The table lists ionisation energy, band gap and electron affinity for 14 films that contain chlorine. All values were calculated with PBE0@PBE in GPAW 26.7.0. The geometry was not relaxed here. That step used PBE beforehand.

```
crystal          crystal structure                     film  ionisation energy (eV)  band gap (eV)  electron affinity (eV)
NaHClF(11-20)                  R3m                    8.1 Å                    8.71           7.05                   1.660
CsKSnCl6(110)                F-43m                   14.9 Å                    8.66           4.76                   3.901
BaCl2(111)                fluorite                   17.1 Å                    8.52           7.36                   1.157
K3Ag2Cl5(110)                    –  11 Å, Ag at the surface                    8.46           4.46                   3.995
BaBrCl(100)                 P4/nmm                    7.4 Å                    8.39           6.67                   1.723
Cs2PbCl6(111)                Fm-3m                   18.8 Å                    8.39           3.36                   5.032
K3Na2Cl5(110)                    –  11 Å, Na at the surface                    7.77           5.98                   1.795
NaCl(110)                rock salt                   10.1 Å                    7.67           6.29                   1.374
AgCl(001)                rock salt                    8.4 Å                    7.13           3.38                   3.751
K3BrCl2(001)                  Immm                   13.8 Å                    7.08           6.18                   0.897
CsMgICl2(11-20)                  –    7 Å, I at the surface                    7.07           5.15                   1.921
Rb2BrCl(110)                P4/mmm                   11.6 Å                    6.71           5.77                   0.940
TlCl(001)                rock salt                   16.3 Å                    6.52           4.27                   2.245
Tl3ICl2(11-20)               P-6m2                    9.2 Å                    6.25           4.05                   2.194
```

Electron affinity spans from 0.897 eV for K3BrCl2(001) to 5.032 eV for Cs2PbCl6(111). So Cs2PbCl6(111) has the largest electron affinity and K3BrCl2(001) the smallest electron affinity. Crystals with a larger band gap mostly have a smaller electron affinity. The trend is not strict.

Not every crystal fits. BaBrCl(100) has a larger band gap than Rb2BrCl(110) (6.67 eV against 5.77 eV), but a larger electron affinity (1.723 eV against 0.940 eV). A mean electron affinity of 3.618 eV holds for the 3 crystals that contain caesium. The remaining crystals average 1.976 eV.